The table lists 11 crystals of space group Amm2 with their formation energy and band gap. All values were calculated with rVV10 in the unnamed code.

```
crystal    formation energy (eV/atom)  band gap (eV)
Sn2SeS                         −0.521           0.45
Sr2HfTiO6                      −3.441           2.72
Pb2SeS                         −0.580           0.68
MgGe2SnO4                      −1.567           1.26
Cd2SeS                         −0.441           0.00
B3SbN4                         −0.102           0.00
Ge2SeS                         −0.300           0.71
Sr2ZrHfO6                      −3.499           3.58
B2SbN                           0.568           0.00
BSbN2                           0.286           0.00
AlB2Sb3                         0.758           0.32
```

On the whole, a crystal with a higher formation energy has a smaller band gap. This is a tendency, not a law. AlB2Sb3 and Cd2SeS break the pattern. With 0.758 eV/atom against −0.441 eV/atom, AlB2Sb3 has the higher formation energy. Its band gap of 0.32 eV is larger than the 0.00 eV of Cd2SeS. Down one group of the periodic table the formation energy falls step by step: Ge2SeS −0.300 eV/atom, Sn2SeS −0.521 eV/atom, Pb2SeS −0.580 eV/atom. AlB2Sb3 has the highest formation energy in the table, at 0.758 eV/atom. Sr2ZrHfO6 has the lowest formation energy, at −3.499 eV/atom. For the 3 crystals that contain oxygen, the formation energy averages −2.836 eV/atom. For all the others it averages −0.042 eV/atom.